Here are 14 crystals that contain nitrogen with their elastic constant C44, Young's modulus, Poisson's ratio and elastic constant C13. These values come from MACE-MPA-0 calculations run in MACE.

| crystal | structure | C44 (GPa) | Young's modulus (GPa) | Poisson's ratio | C13 (GPa) |
|---|---|---|---|---|---|
| TaNb5N6 | P-6m2 | 173.6 | 466.19 | 0.2769 | 236 |
| Hf3CN2 | I4/mmm | 161.0 | 432.30 | 0.2522 | 164 |
| Ti3Nb2C2N3 | R3m | 185.6 | 402.26 | 0.2723 | 208 |
| ZrHf7N8 | P-6m2 | 125.7 | 375.37 | 0.2640 | 147 |
| Sc4AlN5 | R-3m | 141.1 | 364.39 | 0.2090 | 85 |
| HfTi2Nb2N5 | R3m | 166.8 | 322.32 | 0.3096 | 227 |
| V3CrMoN5 | P3m1 | 90.7 | 322.32 | 0.3114 | 171 |
| Sc2AlGaN4 | P4/mmm | 136.9 | 306.82 | 0.2416 | 131 |
| YSc2Al2N5 | R3m | 123.5 | 306.08 | 0.2484 | 85 |
| AlIn4N5 | R-3m | 97.0 | 249.60 | 0.2779 | 101 |
| YSc2GaN4 | R-3m | 93.9 | 247.64 | 0.2701 | 92 |
| GaB2PN2 | I-4m2 | 122.4 | 230.89 | 0.2714 | 149 |
| Ta2WN3 | P-62m | 89.7 | 213.74 | 0.3989 | 255 |
| ZrRuN2 | P4/mmm | 44.2 | 195.88 | 0.3824 | 202 |

If you take the 4 entries that contain scandium, their elastic constant C13 averages 98 GPa. For the others the average is 186 GPa. On the whole, elastic constant C13 and Poisson's ratio rise together here. Where the elastic constant C13 is higher, the Poisson's ratio is usually higher as well. For Hf3CN2 and AlIn4N5, the elastic constant C13 is 164 GPa and 101 GPa, and the Poisson's ratio is 0.2522 and 0.2779. Here the crystal with the higher elastic constant C13 has the lower Poisson's ratio, against the tendency.